Films that contain potassium: surface energy and mean nearest-neighbour distance

The values in the following table are the surface energy and mean nearest-neighbour distance of 13 films that contain potassium. I obtained them from PET-MAD-S 1.6 calculations carried out in UPET 0.3.1.

```
crystal,crystal structure,film,surface energy (J/m²),mean nearest-neighbour distance (Å)
K2SiF6(110),Fm-3m,11.4 Å,0.246,1.9314
KIO3(010),P2_1/m,6.4 Å,0.228,1.9843
K2PtC2(11-20),P-3m1,5.2 Å,0.336,2.0061
K2GeF6(10-10),P-3m1,14.6 Å,0.274,2.0173
KSbO3(11-20),R-3,10.8 Å,0.765,2.0936
KNi2Se2(100),I4/mmm,7.8 Å,0.321,2.5311
K2PdAs2(100),Cmcm,9.9 Å,0.383,2.7715
KInTe2(101),I4/mcm,8.5 Å,0.372,2.9511
K2Au3(100),Immm,7.3 Å,0.431,2.9711
KHg2(110),Imma,4.3 Å,0.339,3.1909
K4PdPt(11-20),R-3m,8.0 Å,0.269,3.2028
K3Sb(110),Fm-3m,5.9 Å,0.251,3.5434
KI(110),CsCl type,6.1 Å,0.155,3.6099
```

In this table the surface energy and the mean nearest-neighbour distance show no clear relation. Of the crystals listed, KSbO3(11-20) has the highest surface energy, 0.765 J/m², and KI(110) the lowest, 0.155 J/m². A near match in surface energy (0.274 J/m² for K2GeF6(10-10), 0.269 J/m² for K4PdPt(11-20)) does not bring a match in mean nearest-neighbour distance, which is 2.0173 Å and 3.2028 Å respectively.